# Calculated gap between filled and empty levels and change in volume per atom of point defects in crystals that contain oxygen

For 9 point defects in crystals that contain oxygen, the gap between filled and empty levels and change in volume per atom given below were obtained from r2SCAN+D3(BJ) calculations performed with the unnamed plane-wave code.

```
crystal    crystal structure                      defect  gap between filled and empty levels (eV)  change in volume (%)
Ba2ZrTiO6              Fm-3m  Cl-doped, cell of 40 atoms                                       0.0                 3.236
ZnO                 wurtzite  Sb-doped, cell of 36 atoms                                       0.0                 3.228
SiO2                  rutile  Ir-doped, cell of 48 atoms                                       0.5                 2.460
HfO2                  Pca2_1                     6.25% Y                                       0.0                 1.324
Ca3SnO                 Pm-3m  Si-doped, cell of 40 atoms                                       0.1                −0.917
In2O3                   R-3c   P-doped, cell of 30 atoms                                       0.2                 4.953
LiTaO3                   R3c   V-doped, cell of 70 atoms                                       3.1                −0.690
SrTiO3                I4/mcm  Zr-doped, cell of 40 atoms                                       0.0                −1.477
CdSnO3                  Pnma                    8.33% Se                                       0.8                 7.647
```

In the present data, the change in volume per atom gives no reliable indication of the gap between filled and empty levels.